## Table of ionisation energy, band gap and electron affinity for films that contain cadmium

The table lists ionisation energy, band gap and electron affinity for 7 films that contain cadmium, all calculated at the PBEsol level with PySCF. Before these calculations, all structures had been relaxed using PBE.

| crystal | crystal structure | film | ionisation energy (eV) | band gap (eV) | electron affinity (eV) |
|---|---|---|---|---|---|
| In2CdSe4(101) | I-42m | 5.3 Å | 5.9 | 1.256 | 4.62 |
| CdS(110) | zinc blende | 8.4 Å | 6.1 | 1.613 | 4.45 |
| CdHgS2(11-20) | R3m | 6.3 Å | 5.7 | 1.295 | 4.41 |
| Cd3Te2Se(010) | Imm2 | 13.8 Å | 5.3 | 1.024 | 4.26 |
| CdTe(10-10) | wurtzite | 12.1 Å | 5.3 | 1.204 | 4.09 |
| CdSe(110) | zinc blende | 4.4 Å | 5.8 | 1.976 | 3.80 |
| Cd2SeS(11-20) | P3m1 | 4.3 Å | 6.0 | 2.336 | 3.69 |

The ionisation energy mostly follows the band gap: the larger the one, the higher the other, with some exceptions. Compare CdHgS2(11-20) with In2CdSe4(101). The band gap of CdHgS2(11-20) is 1.295 eV, that of In2CdSe4(101) 1.256 eV, and yet the ionisation energy of CdHgS2(11-20) (5.7 eV) is lower than that of In2CdSe4(101) (5.9 eV). Between Cd3Te2Se(010) (1.024 eV) and Cd2SeS(11-20) (2.336 eV) lies the whole spread of band gap in this table.